### Formation energy and mean nearest-neighbour distance of crystals of space group P4/mmm

For 11 crystals of space group P4/mmm, formation energy and mean nearest-neighbour distance were calculated with SevenNet-0 using SevenNet 0.13.0 and are tabulated below.

| crystal | formation energy (eV/atom) | mean nearest-neighbour distance (Å) |
|---|---|---|
| Ce2AlRuO6 | −2.559 | 2.0497 |
| KLaTi2O6 | −3.093 | 2.1243 |
| Sr3ZrTi2O9 | −3.174 | 2.1469 |
| Ba2TiRuO6 | −2.456 | 2.1784 |
| Ba2TaAsO6 | −2.480 | 2.1945 |
| Sr2ZrSnO6 | −2.731 | 2.2355 |
| YAlN2 | −1.095 | 2.2992 |
| Ca2CrHgS4 | −1.054 | 2.4639 |
| NiW | −0.026 | 2.6463 |
| Sr6GeSnO2 | −1.492 | 2.7780 |
| Zn2TeSe | −0.285 | 2.7858 |

- In most cases a crystal with a larger mean nearest-neighbour distance also has a higher formation energy.
- Sr3ZrTi2O9 is an exception: its mean nearest-neighbour distance is larger than that of Ce2AlRuO6 (2.1469 Å against 2.0497 Å), yet its formation energy is lower (−3.174 eV/atom against −2.559 eV/atom).
- For the 7 crystals that contain oxygen, the formation energy averages −2.569 eV/atom. The remaining crystals average −0.615 eV/atom.
- Of all entries, NiW has the highest formation energy and Sr3ZrTi2O9 the lowest formation energy, at −0.026 eV/atom and −3.174 eV/atom.